For 7 crystals that contain sulfur, I ran PBE+U calculations in VASP and collected the minimum direct gaps in the table below. Before these calculations, the structures had been relaxed with PBE. The mean atomic mass follows from the formula alone and was not computed.

| crystal | structure | minimum direct gap (eV) | mean atomic mass (u) |
|---|---|---|---|
| La4CdS6O | P6_3mc | 2.4 | 73.03 |
| Zn6Hg2SeS7 | P3m1 | 0.8 | 68.55 |
| InCo3SnS2 | R-3m | 0.2 | 67.78 |
| Zn2Cd3S5 | R3m | 1.3 | 62.83 |
| Mg2Cd3S5 | R3m | 1.6 | 54.61 |
| Be2Cd3S5 | R3m | 1.6 | 51.56 |
| MgZnSeS | P3m1 | 2.1 | 50.18 |

There is no clear trend between the mean atomic mass and the minimum direct gap here. La4CdS6O has the largest minimum direct gap in the table at 2.4 eV, and InCo3SnS2 the smallest minimum direct gap at 0.2 eV. For the 4 crystals that contain cadmium, the mean minimum direct gap comes to 1.7 eV, compared with 1.0 eV for all other entries.